Computed Poisson's ratio, lattice parameter a and lattice parameter b for crystals of space group P2/m that contain sulfur

The following table gives calculated values of Poisson's ratio, lattice parameter a and lattice parameter b for 6 crystals of space group P2/m that contain sulfur. The calculations were carried out in SevenNet at the SevenNet-0+D3(BJ) level.

| crystal | Poisson's ratio | a (Å) | b (Å) |
|---|---|---|---|
| In4Se3S3 | 0.3670 | 6.8186 | 3.859 |
| Bi4Te4SeS | 0.3663 | 7.3796 | 4.263 |
| HfPtS4 | 0.3650 | 5.3657 | 3.584 |
| HfSnSe2S2 | 0.2870 | 5.8134 | 3.744 |
| ZrSnS4 | 0.2789 | 5.6646 | 3.677 |
| Hf3TiS8 | 0.2616 | 8.3413 | 3.555 |

- At the upper end of the Poisson's ratio values stands In4Se3S3 with 0.3670, and at the lower end stands Hf3TiS8 with 0.2616.
- On the whole, the lattice parameter b is larger where the Poisson's ratio is higher, even if not every pair of crystals follows this pattern.
- An exception to the trend appears when In4Se3S3 is compared with Bi4Te4SeS. The Poisson's ratio of In4Se3S3, 0.3670, is higher than that of Bi4Te4SeS, 0.3663, and still its lattice parameter b is smaller, 3.859 Å against 4.263 Å.